Computed formation energy, density, band gap and volume per atom for crystals of space group C2/m

The following table gives the formation energy, density, band gap and volume per atom for 17 crystals of space group C2/m. Every entry is the result of an r2SCAN calculation performed with the unnamed plane-wave code.

| crystal | formation energy (eV/atom) | density (g/cm³) | band gap (eV) | volume per atom (Å³) |
|---|---|---|---|---|
| NbGaO4 | -2.5672 | 5.040 | 4.0 | 12.4 |
| Y2Sc3InN6 | -1.6940 | 5.579 | 1.1 | 12.7 |
| Ni2Pt2W | -0.2112 | 17.135 | 0.0 | 13.4 |
| Hf2Ru5N7 | -0.1905 | 11.143 | 0.0 | 10.2 |
| TaNbVC3 | -0.6442 | 9.532 | 0.0 | 10.5 |
| Ta6C5 | -0.7634 | 14.449 | 0.0 | 12.0 |
| V3CN2 | -0.9753 | 6.121 | 0.0 | 8.7 |
| Co4NiSi10 | -0.4256 | 5.070 | 0.0 | 12.6 |
| Hf2W5N7 | -0.5070 | 15.349 | 0.0 | 10.6 |
| TiNbCN | -1.2519 | 6.630 | 0.0 | 10.4 |
| Ta3WO8 | -2.5932 | 10.244 | 0.0 | 11.5 |
| ZrTi2Mo2N5 | -1.2746 | 7.211 | 0.0 | 10.3 |
| ZrHf2TiN4 | -1.8940 | 10.167 | 0.0 | 11.3 |
| Ti4Mo3N7 | -1.2701 | 7.023 | 0.0 | 9.8 |
| TiMo2SnS8 | -0.7962 | 4.135 | 0.0 | 20.6 |
| VW2Ge6 | 0.0437 | 10.607 | 0.0 | 14.9 |
| NbAs2 | -0.6180 | 7.376 | 0.0 | 18.2 |

I can see no clear relation between volume per atom and band gap in this table. The volume per atom hardly distinguishes NbGaO4 from Co4NiSi10, being 12.4 Å³ and 12.6 Å³ respectively. Their band gap does: 4.0 eV for NbGaO4, 0.0 eV for Co4NiSi10. The volume per atom ranges from 8.7 Å³ for V3CN2 to 20.6 Å³ for TiMo2SnS8.